# Crystals that contain sulfur: volume per atom and band gap

Below are volume per atom and band gap of 8 crystals that contain sulfur. The values come from HSE06 calculations run in VASP. The mass column is derived from the formula alone.

| crystal | structure | volume per atom (Å³) | band gap (eV) | mean atomic mass (u) |
|---|---|---|---|---|
| ZnCu2GeS4 | P1 | 18.9 | 1.6 | 49 |
| CdCu2GeS4 | I-4 | 20.2 | 1.8 | 55 |
| ZrS | rock salt | 17.4 | 0.0 | 62 |
| ZrS | zinc blende | 23.3 | 0.0 | 62 |
| AlGaTeSeS | Cc | 27.6 | 2.8 | 67 |
| Ba2SO | Pnnm | 27.2 | 3.1 | 81 |
| Sr2TeS | R-3m | 32.2 | 2.4 | 84 |
| AgHgSI | Pmma | 30.5 | 2.3 | 117 |

A higher mean atomic mass generally goes with a larger volume per atom, though not in every case. ZrS (rock salt) and CdCu2GeS4 break the pattern. Mean atomic mass: 62 u for ZrS (rock salt), 55 u for CdCu2GeS4. Volume per atom: 17.4 Å³ for ZrS (rock salt), 20.2 Å³ for CdCu2GeS4, so the volume per atom of ZrS (rock salt) is smaller.